Listed here are 9 point defects in crystals that contain tellurium with their maximum shift of a host atom and outward shift of the neighbours, all calculated with PET-OMat-S using UPET 0.3.1.

| crystal | crystal structure | defect | max. shift of a host atom (Å) | mean outward shift of neighbours (Å) |
|---|---|---|---|---|
| CrAgTe2 | R3m | Te-on-Cr antisite, cell of 28 atoms | 0.325 | 0.187 |
| Cd3TeSeS | Imm2 | Te-on-S antisite, cell of 30 atoms | 0.262 | 0.227 |
| Sb2Te2Se | – | Te vacancy, sheet, cell of 34 atoms | 0.203 | 0.103 |
| PdTe2 | Pa-3 | Pd-on-Te antisite, cell of 24 atoms | 0.391 | -0.024 |
| BiSbTe2Se | – | Bi vacancy, sheet, cell of 19 atoms | 1.802 | 0.096 |
| Zn4Te3S | P-43m | Te-on-Zn antisite, cell of 32 atoms | 0.577 | 0.281 |
| Cd5Te3Se2 | Cm | Cd-on-Te antisite (site 3 of 3), cell of 30 atoms | 1.038 | -0.056 |
| CdTe | zinc blende | Cd vacancy, cell of 31 atoms | 0.246 | -0.246 |
| Cs2Na2TeS | P4mm | Te-on-S antisite, cell of 24 atoms | 0.185 | 0.160 |

The values of outward shift of the neighbours span the interval between the Cd vacancy in CdTe, with -0.246 Å, and the Te-on-Zn antisite in Zn4Te3S, with 0.281 Å. In this table the outward shift of the neighbours and the maximum shift of a host atom show no clear relation. For the 3 crystals that contain sulfur, the outward shift of the neighbours averages 0.223 Å. The remaining entries average 0.010 Å.